Overview of ionisation energy and electron affinity for films that contain bismuth

You'll find 9 films that contain bismuth listed below together with their ionisation energy and electron affinity, each calculated with PBE using CP2K. For the geometries, I used structures that had been relaxed with PBEsol beforehand.

```
crystal           crystal structure    film  ionisation energy (eV)  electron affinity (eV)
Ge2BiSbTe5(010)                  Cm  12.1 Å                     4.6                    4.11
AlGa2Bi3(100)                 I-4m2   4.5 Å                     4.5                    3.76
InBi(110)               zinc blende   4.8 Å                     4.4                    3.61
AlGa4Bi5(100)                  Imm2   9.0 Å                     4.0                    3.85
GaBi(110)               zinc blende   9.0 Å                     4.0                    3.91
CuBiTeO(100)                 P4/nmm   8.0 Å                     3.7                    3.61
Y2CoAgBi2(11-20)                R3m   9.3 Å                     3.6                    3.53
Na3Bi(110)                    Fm-3m   5.4 Å                     3.2                    3.05
BaLiBi(11-20)                 P-6m2  12.1 Å                     2.9                    2.85
```

There is a general tendency for the electron affinity to be larger where the ionisation energy is higher. AlGa2Bi3(100) has a higher ionisation energy than GaBi(110) (4.5 eV against 4.0 eV), but its electron affinity, 3.76 eV, is smaller than that of GaBi(110), 3.91 eV.